Crystals of three elements: minimum direct gap and electronic permittivity

This section looks at 8 crystals of three elements. For each of them, the minimum direct gap and electronic permittivity were calculated with r2SCAN, using the unnamed plane-wave code. A separate method, PBE, was used to relax the crystal structures before these calculations were made.

| crystal | minimum direct gap (eV) | electronic relative permittivity |
|---|---|---|
| HfSnO4 (Cmmm) | 2.796 | 4.246 |
| MgZn2O3 (P-3m1) | 2.370 | 4.141 |
| Hf3Ge3N8 (P-6) | 1.899 | 5.447 |
| Hf3Si3N8 (Imm2) | 1.762 | 6.668 |
| Zr3Ge3N8 (R3) | 1.643 | 6.652 |
| MgRh2O4 (spinel) | 1.546 | 6.141 |
| InAlN2 (Cm) | 1.497 | 5.635 |
| ZnRh2O4 (spinel) | 1.326 | 7.313 |

The highest electronic permittivity is found for ZnRh2O4 and the lowest for MgZn2O3, with values of 7.313 and 4.141. In most cases, a crystal with a larger minimum direct gap has a lower electronic permittivity. An exception is Hf3Si3N8: its minimum direct gap is larger than that of InAlN2 (1.762 eV against 1.497 eV), yet its electronic permittivity is higher (6.668 against 5.635).